## Lattice parameters a across crystals of space group I-4 that contain sulfur

This table gives lattice parameters a for 16 crystals of space group I-4 that contain sulfur. Calculations done in CP2K at the PBE level. Not computed: mean atomic mass. It is fixed by the formula.

\begin{tabular}{lrr}
\hline
crystal & mean atomic mass (u) & a (Å) \\
\hline
LiZnPS4 & 33.1 & 5.8159 \\
ScPS4 & 34.0 & 6.0174 \\
Li2AlInS4 & 35.5 & 5.6840 \\
SiGeS4 & 38.2 & 5.6647 \\
AsPS4 & 39.0 & 5.9038 \\
Li2ZnSnS4 & 40.8 & 5.6870 \\
YPS4 & 41.4 & 6.2923 \\
InPS4 & 45.7 & 5.8060 \\
ZnGa2S4 & 47.6 & 5.3650 \\
ScZnCdCuS4 & 51.8 & 5.6010 \\
ZrHfSiGeS8 & 52.2 & 5.9229 \\
Cu2ZnSnS4 & 54.9 & 5.4913 \\
GaInCu2S4 & 55.0 & 5.4766 \\
AuPS4 & 59.4 & 6.4579 \\
ZnHgSiS4 & 60.3 & 5.7624 \\
BaSrCaReS6 & 64.4 & 6.8818 \\
\hline
\end{tabular}

Mean atomic mass and lattice parameter a do not follow each other here in any clear way.